Calculated values (r2SCAN, GPAW 26.7.0) of the band gaps for 8 crystals of space group P2/m follow. Structures had been relaxed with PBE before these calculations. Mean atomic mass comes from the formula alone, not from the calculations.

| crystal | band gap (eV) | mean atomic mass (u) |
|---|---|---|
| Al5InN6 | 3.932 | 28 |
| Si3SnO8 | 3.534 | 28 |
| NaLiIr2O4 | 1.738 | 60 |
| Si3Ge | 0.429 | 39 |
| NbW3O8 | 0.000 | 64 |
| BaZrAl4Si2Ge2 | 0.000 | 54 |
| SrLuAl4Ge4 | 0.000 | 66 |
| BaZrAl4Ge4 | 0.000 | 63 |

The mean band gap is 0.107 eV among the 4 crystals that contain germanium and 2.301 eV among the rest. Crystals with a larger band gap mostly have a lower mean atomic mass. An exception: NaLiIr2O4, with band gap 1.738 eV, has a mean atomic mass of 60 u, while Si3Ge, with band gap 0.429 eV, has 39 u. So NaLiIr2O4 has the larger band gap, but its mean atomic mass is higher.